Crystals with the spinel structure and their minimum direct gap and mean nearest-neighbour distance

For 11 crystals with the spinel structure, the table gives the minimum direct gap and mean nearest-neighbour distance. The calculations used SCAN as implemented in VASP.

```
crystal   minimum direct gap (eV)  mean nearest-neighbour distance (Å)
MgAl2O4                       6.2                                1.916
MgSc2O4                       4.4                                2.048
MgGa2O4                       4.0                                1.973
Al2CdS4                       3.0                                2.437
MgIn2O4                       2.5                                2.069
Ga2CdS4                       2.1                                2.471
Al2CdSe4                      2.0                                2.576
In2CdS4                       1.8                                2.566
Y2CdS4                        1.5                                2.612
Sc2CdS4                       1.3                                2.540
Al2CdTe4                      1.2                                2.803
```

Of all entries, MgAl2O4 has the largest minimum direct gap (6.2 eV). Al2CdTe4 has the smallest (1.2 eV). Where the mean nearest-neighbour distance is larger, the minimum direct gap is usually smaller. An exception is Al2CdSe4. Its mean nearest-neighbour distance is larger than that of Sc2CdS4 (2.576 Å against 2.540 Å), but its minimum direct gap is larger: 2.0 eV against 1.3 eV. Crystals that contain cadmium (7 of them) have a mean minimum direct gap of 1.8 eV, compared with 4.3 eV for the others. In the series Al2CdS4 3.0 eV, Ga2CdS4 2.1 eV, In2CdS4 1.8 eV, the minimum direct gap decreases at every step.